The following table gives the ionisation energy, band gap and electron affinity of 14 films that contain indium, as calculated with r2SCAN in GPAW. Structural relaxation had been carried out separately, with PBEsol, prior to these calculations.

| crystal | crystal structure | film | ionisation energy (eV) | band gap (eV) | electron affinity (eV) |
|---|---|---|---|---|---|
| RbInBr4(010) | P2_1/c | 10.8 Å | 7.079 | 2.86 | 4.2 |
| Li2In2TeS3(11-20) | – | 8 Å, Te at the surface | 6.096 | 2.29 | 3.8 |
| InP(110) | zinc blende | 12.5 Å | 5.416 | 1.48 | 3.9 |
| Ga4InAs2P3(010) | Cm | 7.9 Å | 5.401 | 1.40 | 4.0 |
| AlGaInAs3(010) | Cm | 8.2 Å | 5.358 | 1.41 | 4.0 |
| GaInAsN(11-20) | P3m1 | 7.5 Å | 5.284 | 0.88 | 4.4 |
| In2Tl3I5(110) | – | 15 Å, In at the surface | 5.192 | 1.21 | 4.0 |
| InCuSe2(110) | I-42d | 8.2 Å | 5.167 | 0.91 | 4.3 |
| InAs(110) | zinc blende | 8.6 Å | 5.151 | 1.18 | 4.0 |
| In2SbAs(11-20) | R3m | 4.5 Å | 5.143 | 1.56 | 3.6 |
| GaIn2As3(100) | I-4m2 | 6.3 Å | 5.075 | 0.48 | 4.6 |
| InI(010) | – | 12 Å, In at the surface | 4.637 | 1.54 | 3.1 |
| InTlI2(010) | – | 12 Å, Tl at the surface | 4.160 | 1.52 | 2.6 |
| KInI2(010) | – | 12 Å, K at the surface | 3.408 | 1.57 | 1.8 |

On the whole, the band gap decreased as the electron affinity increased, so that crystals with a larger electron affinity mostly had a smaller band gap. A comparison of RbInBr4(010) and InP(110) gave a contrary result: RbInBr4(010) had a larger electron affinity (4.2 eV, against 3.9 eV for InP(110)), but its band gap was larger (2.86 eV, against 1.48 eV).